# Overview of point defects in crystals that contain nitrogen with calculated maximum atomic spin moment and gap between filled and empty levels

The values in this table come from LDA calculations in SIESTA and cover the maximum atomic spin moment and gap between filled and empty levels of 10 point defects in crystals that contain nitrogen. A relaxation with r2SCAN precedes these calculations and supplies the crystal structures.

| crystal | crystal structure | defect | max. spin moment of an atom (μB) | gap between filled and empty levels (eV) |
|---|---|---|---|---|
| Hf3Si3N8 | C2 | In-doped, cell of 28 atoms | 0.21 | 0.000 |
| BN | wurtzite | B vacancy, cell of 47 atoms | 0.55 | 0.309 |
| AlBN2 | Pmc2_1 | H interstitial, cell of 65 atoms | 0.35 | 0.599 |
| GaN | wurtzite | Na-doped, cell of 36 atoms | 0.32 | 0.000 |
| MgCN2 | P6_3/mmc | Sb-doped, cell of 72 atoms | 0.52 | 0.159 |
| CuBC4N4 | P-43m | Al-doped, cell of 40 atoms | 0.24 | 0.000 |
| Si3N4 | I-43d | N vacancy, cell of 27 atoms | 0.19 | 0.000 |
| Si3Ge3N8 | C2 | Al-doped, cell of 28 atoms | 0.10 | 0.000 |
| SiN2 | Pa-3 | W-doped, cell of 48 atoms | 1.38 | 0.058 |
| Ge2SiN4 | I-42d | Ga-doped, cell of 28 atoms | 0.11 | 0.000 |

- The table shows a tendency for the gap between filled and empty levels to increase along with the maximum atomic spin moment.
- Counter to this tendency, the gap between filled and empty levels of W-doped SiN2 (0.058 eV) is smaller than that of the H interstitial in AlBN2 (0.599 eV), even though the maximum atomic spin moment of W-doped SiN2 is larger (1.38 μB vs 0.35 μB).
- The maximum atomic spin moment ranges from 0.10 μB for Al-doped Si3Ge3N8 to 1.38 μB for W-doped SiN2.